**Crystals that contain calcium: volume per atom and maximum atomic spin moment**

What follows is a table of 13 crystals that contain calcium. The volume per atom and maximum atomic spin moment in it were calculated at the PBE+U level with VASP.

```
crystal	structure	volume per atom (Å³)	max. spin moment of an atom (μB)
Ca5EuAg3Si5	Cm	23.7	6.7
Ca2MnF6	Cmce	13.3	4.7
Ca2Mn3O5	Cmmm	13.6	4.5
Ba2CaMn3O6	Fmmm	16.5	4.5
Ca2YFe3O8	P4/mmm	12.5	4.2
Ca2FeCoO5	Cc	12.6	4.2
CaV4Cr3O12	P-1	10.6	3.7
CaV3CoO10	P-1	13.1	3.0
Ca2ScCoO5	Ima2	13.3	3.0
Ca2CdCo3O6	Fmmm	13.5	2.6
Ca4CrO6	C2/c	12.7	2.0
CaV3NiO8	R-3m	13.3	1.8
CaVGe2O7	Ama2	14.0	1.1
```

If you sort by maximum atomic spin moment, Ca5EuAg3Si5 comes out on top with 6.7 μB and CaVGe2O7 at the bottom with 1.1 μB. If you compare the maximum atomic spin moment column with the volume per atom column, there is no clear pattern between them in this set. The 4 crystals that contain vanadium have a mean maximum atomic spin moment of 2.4 μB, and the rest have a mean of 4.0 μB.